Calculations with HSE06 in the unnamed code give the minimum direct gap, electron affinity and ionisation energy of the 11 films that contain oxygen shown in the table. Before the calculations, each structure was relaxed using r2SCAN.

```
crystal,crystal structure,film,minimum direct gap (eV),electron affinity (eV),ionisation energy (eV)
AuO(001),C2/c,5.1 Å,0.8,5.7,6.5
Sr2Ca2BiSbO(100),I4mm,4.8 Å,1.0,2.3,3.2
Ba2Sr2P2O(100),I4/mmm,9.6 Å,1.1,1.3,2.5
CuPbAsO4(001),P-1,15.0 Å,2.9,4.4,7.2
Th2CeO6(001),Immm,11.7 Å,3.3,1.9,5.3
NbVO5(010),Cm,7.4 Å,3.5,4.6,8.1
La3LuO6(010),Cm,7.7 Å,3.9,1.0,4.9
LuVO4(110),I4_1/amd,7.5 Å,4.2,4.4,8.6
ZrTiO4(100),Pmma,7.8 Å,4.5,3.7,7.7
ZrO2(101),P4_2/nmc,8.8 Å,5.4,2.5,7.8
HfO2(110),P4_2/mnm,13.8 Å,5.5,3.1,8.4
```

In general, the higher the ionisation energy, the larger the minimum direct gap, although the trend is not strict. An exception: CuPbAsO4(001) has a higher ionisation energy than La3LuO6(010) (7.2 eV and 4.9 eV), but the minimum direct gap of CuPbAsO4(001), 2.9 eV, is smaller than that of La3LuO6(010), 3.9 eV.